# Computed maximum zone-centre phonon frequency without LO shift and band gap of crystals of space group R-3m that contain sulfur

This memo covers 11 crystals of space group R-3m that contain sulfur. For each, maximum zone-centre phonon frequency without LO shift and band gap were calculated with PBEsol, using GPAW 26.7.0.

| crystal | max. phonon at Γ, no LO shift (cm⁻¹) | band gap (eV) |
|---|---|---|
| CaMgS2 | 314.06 | 2.6 |
| NaLaS2 | 240.95 | 2.4 |
| SrMgS2 | 279.62 | 2.4 |
| BaMgS2 | 260.41 | 1.8 |
| RbScS2 | 326.34 | 1.6 |
| YTlS2 | 266.22 | 1.3 |
| CsBiS2 | 247.61 | 1.2 |
| LiGaS2 | 355.70 | 1.2 |
| TiSn3S8 | 331.32 | 0.4 |
| Mn2SeS | 254.68 | 0.2 |
| Sn2SeS | 181.58 | 0.0 |

- The maximum zone-centre phonon frequency without LO shift of LiGaS2 is the highest in the set (355.70 cm⁻¹). The maximum zone-centre phonon frequency without LO shift of Sn2SeS is the lowest (181.58 cm⁻¹).
- The band gap does not follow the maximum zone-centre phonon frequency without LO shift in any clear way in this set.
- The series CaMgS2 314.06 cm⁻¹, SrMgS2 279.62 cm⁻¹, BaMgS2 260.41 cm⁻¹ replaces one element by the next one down its group. Each step lowers the maximum zone-centre phonon frequency without LO shift.